# Crystals of space group I4/mcm that contain fluorine: calculated maximum atomic spin moments

For 12 crystals of space group I4/mcm that contain fluorine I computed the maximum atomic spin moments with r2SCAN. The calculations were carried out in VASP 6.6.1, and the table summarizes the results. I took the crystal structures from earlier relaxations performed with PBE+U. The mean atomic mass is given for reference and comes from the chemical formula, not from any calculation. I note that such calculations cannot tell whether each of these crystals can actually be made, and some exist only as hypothetical structures.

| crystal | max. spin moment of an atom (μB) | mean atomic mass (u) |
|---|---|---|
| Sr3FeO4F | 3.92 | 44.63 |
| MnInF4 | 3.80 | 40.96 |
| Na4FeCuF8 | 3.78 | 25.95 |
| CdFeF4 | 3.71 | 40.71 |
| Cs4CrCuF8 | 3.64 | 57.08 |
| Ba3CoO4F | 2.88 | 61.55 |
| Ba3CrO4F | 2.72 | 60.78 |
| Sr3CrO4F | 2.71 | 44.21 |
| Ca3CrO4F | 2.69 | 28.36 |
| Mg3CrO4F | 2.68 | 23.10 |
| Ca3NiO4F | 1.88 | 29.10 |
| Ba3NiO4F | 1.85 | 61.52 |

At 3.92 μB, the maximum atomic spin moment of Sr3FeO4F is the largest in the table. The smallest maximum atomic spin moment, 1.85 μB, belongs to Ba3NiO4F. In this table I find no clear relation between the mean atomic mass and the maximum atomic spin moment.